Using VASP at the revTPSS level, we have calculated the mean nearest-neighbour distance and band gap of 9 crystals of space group Cmmm. The results are collected in the table below.

```
crystal   mean nearest-neighbour distance (Å)  band gap (eV)
YAl2InN4                               2.2360           0.92
YAl3N4                                 2.0869           1.64
TaAl                                   2.8042           0.00
MgZnO2                                 1.9566           1.97
TaW4Mo3                                2.7152           0.00
SiGeO4                                 1.8158           2.92
TaCo2Mo                                2.6292           0.00
HfTiO4                                 1.9985           2.18
HfSiO4                                 1.8527           1.89
```

On the whole, the data show an inverse tendency, with a smaller band gap mostly found alongside a larger mean nearest-neighbour distance. HfTiO4 and HfSiO4 run counter to this tendency. The mean nearest-neighbour distance of HfTiO4 (1.9985 Å) exceeds that of HfSiO4 (1.8527 Å), whereas the band gap of HfTiO4 (2.18 eV) is larger than that of HfSiO4 (1.89 eV). A mean band gap of 0.00 eV is obtained for the 3 crystals that contain tantalum, as opposed to 1.92 eV for the rest of the set.